**Table of band gap and electron affinity for films with (100) faces**

The following table summarises band gap and electron affinity for 8 films with (100) faces. The values were computed in CP2K 2026.2 at the PBE+D4 level. Structures relaxed previously with PBEsol were used for these calculations.

| crystal | crystal structure | film | band gap (eV) | electron affinity (eV) |
|---|---|---|---|---|
| Cd3Hg2Te5(100) | I-4m2 | 9.2 Å | 1.20 | 3.9 |
| Al5As3P2(100) | Imm2 | 4.0 Å | 2.11 | 3.9 |
| In5Sb2As3(100) | I-4m2 | 4.4 Å | 0.96 | 3.8 |
| In3AsP2(100) | I-4m2 | 4.2 Å | 1.67 | 3.6 |
| CsAg3S2(100) | C2/m | 21.9 Å | 0.47 | 3.5 |
| MgH2(100) | rutile | 20.1 Å | 3.25 | 3.0 |
| Sr4Sb2O(100) | I4/mmm | 4.9 Å | 0.86 | 2.1 |
| SiO2(100) | Pna2_1 | 5.1 Å | 6.76 | 1.9 |

No clear relation between the electron affinity and the band gap is found in this table. The largest band gap in the table is found for SiO2(100) (6.76 eV), the smallest for CsAg3S2(100) (0.47 eV).